This table summarizes net spin moments per atom of 9 crystals that contain manganese, as computed at the MS2 level with VASP 6.6.1. Prior to these calculations, the geometries were relaxed using PBE. Unlike the other columns, the mean atomic mass comes from the formula alone.

```
crystal            mean atomic mass (u)  net moment per atom (μB)
Mn2In8CuAu (P422)                   107                     0.614
MnAs2O6 (P-31m)                      33                     0.556
MnIr3N (Pm-3m)                      129                     0.955
Mg2Mn4SeS5 (P3m1)                    42                     1.667
MnFe2Ni (Pmmm)                       56                     2.243
Mn2Pb2AsP (P4mm)                    105                     0.000
Mn5Sn3 (P6_3/mcm)                    79                     2.002
MnZn (CsCl type)                     60                     0.000
Na2Mn2AsP (P4mm)                     44                     0.000
```

Across these crystals, net spin moment per atom does not follow mean atomic mass in any evident way. Among the 3 crystals that contain arsenic, the mean net spin moment per atom is 0.185 μB. For all others it is 1.247 μB.